The table below gives the ionisation energy and surface energy of 10 films that contain selenium, as calculated with AM05 in SIESTA 5.4.2.

```
crystal           crystal structure    film  ionisation energy (eV)  surface energy (J/m²)
Na4SeS(101)                  P4/mmm  11.5 Å                     3.7                  0.241
CdHgTeSe(11-20)                 R3m   6.7 Å                     5.2                  0.251
Cd3TeSeS(010)                    Cm   8.7 Å                     5.7                  0.274
Cd2SeS(11-20)                   R3m   4.2 Å                     5.9                  0.279
MgCd2HgSe4(010)                  Cm   6.4 Å                     5.7                  0.343
MgZnSe2(10-10)               P6_3mc   3.6 Å                     5.9                  0.350
Zn5TeSe2S2(100)               I-4m2   8.1 Å                     5.2                  0.392
ZnCd2SeS2(11-20)               P3m1   8.3 Å                     5.8                  0.399
NaBiSeS(11-20)                  R3m   8.2 Å                     4.6                  0.431
SrMgTeSe(11-20)                 R3m   8.7 Å                     4.4                  0.515
```

The values of the surface energy and those of the ionisation energy vary independently of one another, as far as this table shows. The values of surface energy lie between 0.241 J/m², found for Na4SeS(101), and 0.515 J/m², found for SrMgTeSe(11-20).